## Results for aluminium vacancies: maximum shift of a host atom and defect formation energy

Listed here are maximum shift of a host atom and defect formation energy for 11 aluminium vacancies. The values were obtained from calculations with PBE in VASP 6.6.1.

| crystal | crystal structure | defect | max. shift of a host atom (Å) | defect formation energy (eV) |
|---|---|---|---|---|
| LiAlAg2 | Heusler | Al vacancy, cell of 31 atoms | 0.04 | 1.3 |
| TiTa2NbAl12 | Pmmm | Al vacancy (site 1 of 6), cell of 31 atoms | 0.07 | 2.2 |
| ScAlN2 | R-3m | Al vacancy, cell of 27 atoms | 0.17 | 7.5 |
| GaAlAs2 | Cm | Al vacancy (site 2 of 3), cell of 23 atoms | 0.19 | 3.6 |
| Al4GaAsP4 | Cm | Al vacancy (site 4 of 4), cell of 29 atoms | 0.19 | 4.8 |
| Al12CoRu | Amm2 | Al vacancy (next to 9 Al and 2 Ru), cell of 27 atoms | 0.21 | 0.9 |
| YScAlN3 | Pm | Al vacancy (6-fold site), cell of 23 atoms | 0.21 | 7.7 |
| AlInS3 | R3c | Al vacancy, cell of 29 atoms | 0.24 | 5.6 |
| AlInO3 | R32 | Al vacancy, cell of 39 atoms | 0.29 | 11.3 |
| AlSb | wurtzite | Al vacancy, +1% biaxial strain in the (0001) plane, cell of 35 atoms | 0.35 | 2.5 |
| AlGaPN | R3m | Al vacancy, cell of 27 atoms | 0.78 | 3.2 |

- Of the listed crystals, the Al vacancy in AlGaPN has the largest maximum shift of a host atom, at 0.78 Å, and the Al vacancy in LiAlAg2 the smallest, at 0.04 Å.
- The defect formation energy and the maximum shift of a host atom do not appear to be related in any clear way here.
- Averaged over the 3 crystals that contain gallium, the maximum shift of a host atom is 0.39 Å. The remaining crystals average 0.20 Å.